## Crystals of space group I4/m: elastic constant C11, volume per atom and elastic constant C12

The table below lists the elastic constant C11, volume per atom and elastic constant C12 of 8 crystals of space group I4/m, all calculated with MACE-MPA-0 in MACE.

| crystal | C11 (GPa) | volume per atom (Å³) | C12 (GPa) |
|---|---|---|---|
| Mg4CuO5 | 241.69 | 9.648 | 113.57 |
| Mg4CdO5 | 244.88 | 10.525 | 83.95 |
| Ni4Re | 377.01 | 11.685 | 178.56 |
| NiIr4Si10 | 218.73 | 15.218 | 155.88 |
| Sc4GaN5 | 355.67 | 11.118 | 118.85 |
| Mg4ZnS5 | 130.01 | 17.508 | 42.90 |
| Sr2TiRuO6 | 236.05 | 12.468 | 107.15 |
| Ba4PbO5 | 119.55 | 21.172 | 45.97 |

On the whole, the volume per atom falls as the elastic constant C11 rises: where the elastic constant C11 is higher, the volume per atom is usually smaller. Contrary to this tendency, Ni4Re has a higher elastic constant C11 than Mg4CuO5 (377.01 GPa against 241.69 GPa), while its volume per atom is larger (11.685 Å³ against 9.648 Å³). The volume per atom is largest for Ba4PbO5, at 21.172 Å³, and smallest for Mg4CuO5, at 9.648 Å³.